Below, 8 films that contain gold are listed together with their maximum atomic spin moment and density of states near the Fermi level, which were obtained from LDA calculations in SIESTA 5.4.2. Before the values were calculated, the structures were relaxed with PBEsol.

```
crystal        crystal structure                     film  max. spin moment of an atom (μB)  DOS within 0.2 eV of the Fermi level (states/eV per atom)
MnAu4(110)                  I4/m                    9.1 Å                               3.9                                                        0.4
Mn2Au5(100)                 C2/m                   13.5 Å                               4.1                                                        0.4
TiAu(110)                      –   7 Å, Au at the surface                               0.7                                                        1.3
Ti3CuAu2(110)                  –   7 Å, Cu at the surface                               0.7                                                        1.4
Ti3Au2Pt(110)                  –   7 Å, Pt at the surface                               0.3                                                        1.3
MnZn2Au(110)              P4/mmm                    5.9 Å                               3.5                                                        0.6
Ti3Au2Pd(110)                  –   7 Å, Pd at the surface                               0.5                                                        1.4
NiAgAu(0001)                   –  14 Å, Ni at the surface                               0.5                                                        1.3
```

Crystals with a larger maximum atomic spin moment tend to have a lower density of states near the Fermi level. This tendency is not followed by Ti3CuAu2(110) and Ti3Au2Pt(110). Although Ti3CuAu2(110) has the larger maximum atomic spin moment (0.7 μB, compared with 0.3 μB for Ti3Au2Pt(110)), its density of states near the Fermi level of 1.4 states/eV per atom is higher than the 1.3 states/eV per atom of Ti3Au2Pt(110). Of all entries, Mn2Au5(100) has the largest maximum atomic spin moment, at 4.1 μB, while Ti3Au2Pt(110) has the smallest, at 0.3 μB. A mean maximum atomic spin moment of 3.8 μB is found for the 3 crystals that contain manganese, compared with 0.5 μB for the rest.